In the table I have put together the volume per atom and degree of spin polarisation near the Fermi level of 7 crystals of space group Cmmm. I calculated every value myself in VASP at the PBE level.

```
crystal  volume per atom (Å³)  degree of spin polarisation (%)
TiVO4                    10.4                            99.64
NbVO4                    11.2                            84.56
Ni5Pt                    11.8                            75.41
Fe5Pt3                   13.5                            54.34
CoAg                     14.7                            73.30
ZrV                      18.2                             9.84
V2S5                     22.0                            15.06
```

I found the largest volume per atom for V2S5, at 22.0 Å³, while the smallest belongs to TiVO4, at 10.4 Å³. In general I found that a larger volume per atom goes together with a lower degree of spin polarisation near the Fermi level, but not in every case. I noticed at least one case that does not fit. With 14.7 Å³, the volume per atom of CoAg is larger than the 13.5 Å³ of Fe5Pt3, but the degree of spin polarisation near the Fermi level of CoAg is higher, at 73.30 % against 54.34 %.